## Results for crystals that contain nitrogen: density, band gap and volume per atom

Using VASP at the PBE+D3(BJ) level, we calculated the density, band gap and volume per atom of 8 crystals that contain nitrogen. The results are tabulated below.

| crystal | density (g/cm³) | band gap (eV) | volume per atom (Å³) |
|---|---|---|---|
| SrN2 (I4/mmm) | 4.241 | 0.0 | 15.093 |
| Al3Ga3As2N4 (Amm2) | 4.643 | 0.0 | 14.784 |
| GaInSbN (R3m) | 6.121 | 0.0 | 21.725 |
| Al3In3As2N4 (P3m1) | 5.598 | 0.0 | 15.604 |
| Ga3AlN4 (P-6m2) | 3.967 | 1.5 | 15.289 |
| ScAl2N3 (P-3m1) | 3.552 | 2.0 | 10.983 |
| Si3N4 (Fd-3m) | 4.029 | 3.4 | 8.260 |
| SiGeN2O (Cm) | 3.716 | 3.6 | 12.935 |

On the whole, the band gap tends to fall as the density rises. The tendency does not hold for Si3N4 and Ga3AlN4. The density is 4.029 g/cm³ for Si3N4 and 3.967 g/cm³ for Ga3AlN4, while the band gap is 3.4 eV and 1.5 eV respectively, so the band gap of Si3N4 is larger. A near-identical density, 3.967 g/cm³ for Ga3AlN4 and 4.029 g/cm³ for Si3N4, does not bring a similar band gap. The values are 1.5 eV and 3.4 eV.